The table below lists the electron affinity and minimum direct gap of 16 films that contain tin, calculated with r2SCAN in VASP.

| crystal | crystal structure | film | electron affinity (eV) | minimum direct gap (eV) |
|---|---|---|---|---|
| Ge2SnO6(001) | C2/c | 10.6 Å | 5.712 | 1.901 |
| SnSiO4(100) | Pmn2_1 | 8.9 Å | 5.606 | 1.026 |
| ZnSnO3(0001) | R-3 | 14.0 Å | 4.525 | 2.502 |
| Cs2SnBr6(111) | Fm-3m | 6.2 Å | 4.334 | 2.262 |
| CdSnP2(110) | I-42d | 8.3 Å | 4.323 | 1.391 |
| GeSnSe2(110) | Cmc2_1 | 4.2 Å | 4.177 | 1.464 |
| SrSnTe2(001) | – | 13 Å, Sn at the surface | 4.003 | 0.950 |
| Ba2SnPbO6(100) | I4/m | 5.9 Å | 3.954 | 1.601 |
| HfSnO4(100) | C2/m | 10.5 Å | 3.753 | 2.674 |
| Sn3Te2Se(11-20) | P-3m1 | 4.4 Å | 3.656 | 1.384 |
| SrAlSnH(11-20) | P3m1 | 8.9 Å | 3.453 | 0.753 |
| Si3Ge2Sn(11-20) | P3m1 | 8.1 Å, H-capped | 3.292 | 1.438 |
| Si2Ge3Sn(010) | Imm2 | 6.1 Å, H-capped | 3.149 | 1.317 |
| Li2SnF6(10-10) | P-31m | 17.5 Å | 2.965 | 6.432 |
| Mg2Sn(111) | antifluorite | 15.7 Å | 2.952 | 1.326 |
| BaSnS2(010) | P2_1/c | 18.7 Å | 1.838 | 2.284 |

Knowing the minimum direct gap of a crystal in this set tells us little about its electron affinity.